For 6 point defects in crystals that contain oxygen, the table lists distance to the site's neighbours, maximum gap near the Fermi level and substitution energy. These are calculated values, obtained with PBE in VASP.

```
crystal    crystal structure                      defect  mean distance to neighbours (Å)  max. gap near the Fermi level (eV)  substitution energy (eV)
SiO2                      C2  Ag-doped, cell of 24 atoms                            2.036                                4.05                      11.6
MgZnO2                  R-3m  Cl-doped, cell of 28 atoms                            2.454                                2.11                       4.7
MgAlGaO4                 R3m  Si-doped, cell of 28 atoms                            1.907                                1.31                       3.1
ZrO2                  P2_1/c   Y-doped, cell of 24 atoms                            2.290                                3.81                       2.2
HfAl2CdO6              P-3m1  Cu-doped, cell of 40 atoms                            2.188                                0.57                       2.0
TiO2                P4_2/mnm  Zr-doped, cell of 24 atoms                            2.091                                1.99                      −0.9
```

The distance to the site's neighbours ranges from 1.907 Å for Si-doped MgAlGaO4 up to 2.454 Å for Cl-doped MgZnO2. The distance to the site's neighbours does not follow the maximum gap near the Fermi level in any clear way in this set.

The defect energies are for neutral defects, with atoms exchanged with the pure elements.